Calculated band gap and effective hole mass across crystals that contain scandium

For 7 crystals that contain scandium, the table reports band gap and effective hole mass. All entries come from vdW-DF2 calculations run in SIESTA. All crystal structures had been relaxed with PBEsol before these calculations.

```
crystal,band gap (eV),hole mass (mₑ)
Sc2GaInSi4O14 (C2),3.83,2.529
LuScO3 (R-3c),3.14,0.800
ScAl2N3 (P3m1),3.02,2.001
ScInN2 (P3m1),1.24,0.444
Sc4AlInN6 (Cm),1.06,0.763
ScGaN2 (P3m1),1.01,0.671
ScAlN2 (P3m1),0.67,0.480
```

As a rule, though not always, the entries with a larger effective hole mass also show a larger band gap. ScGaN2 and ScInN2 run against this tendency: ScGaN2 has the larger effective hole mass of the two (0.671 mₑ against 0.444 mₑ), yet its band gap is smaller (1.01 eV against 1.24 eV). Values of effective hole mass range from 0.444 mₑ for ScInN2 up to 2.529 mₑ for Sc2GaInSi4O14. For ScAlN2 0.480 mₑ, ScGaN2 0.671 mₑ, ScInN2 0.444 mₑ, where one element moves down its group, the effective hole mass does not move consistently one way.